### Computed maximum atomic spin moment, density of states near the Fermi level, degree of spin polarisation near the Fermi level and Fermi velocity for a set of crystals that contain cobalt

We report the maximum atomic spin moment, density of states near the Fermi level, degree of spin polarisation near the Fermi level and Fermi velocity of 13 crystals that contain cobalt, calculated at the revPBE level with FLEUR MaX-R8.1. All structures had been optimised with PBEsol before the present calculations. It should be borne in mind that such calculations cannot show whether every crystal considered here can be made, and some are purely hypothetical.

```
crystal   structure  max. spin moment of an atom (μB)  DOS within 0.2 eV of the Fermi level (states/eV per atom)  degree of spin polarisation (%)  mean Fermi velocity (×10⁵ m/s)
FeCo         P2_1/m                              2.59                                                      0.841                               64                            3.35
MnCo2Ge     Heusler                              2.97                                                      0.312                               98                            5.18
MnAlFeCo      F-43m                              2.35                                                      0.993                               97                            0.96
AlFe2Co      P4/mmm                              2.03                                                      0.905                               59                            2.50
Co2AgPd        P2/m                              1.88                                                      1.116                               73                            2.93
CoRh           Cmcm                              1.82                                                      1.387                                8                            2.20
CoPd         P4/mmm                              1.94                                                      1.181                               76                            3.25
Co2NiRh        P3m1                              1.79                                                      1.067                               40                            2.97
Fe2CoNi     Heusler                              2.76                                                      1.441                               80                            2.05
FeCoNiPt       Pmmm                              2.93                                                      0.659                               45                            3.75
FeCoNiPd       Pmmm                              2.92                                                      0.678                               56                            3.72
CoAgAu2        C2/m                              1.81                                                      0.892                               67                            3.06
MnCoPdPt       Pmmm                              3.40                                                      1.092                               23                            2.81
```

The Fermi velocity and the density of states near the Fermi level broadly move in opposite directions: where the former is higher, the latter is usually lower. One exception is CoPd relative to AlFe2Co. The Fermi velocity is 3.25 ×10⁵ m/s for CoPd and 2.50 ×10⁵ m/s for AlFe2Co, but the density of states near the Fermi level of CoPd, 1.181 states/eV per atom, is higher than the 0.905 states/eV per atom of AlFe2Co.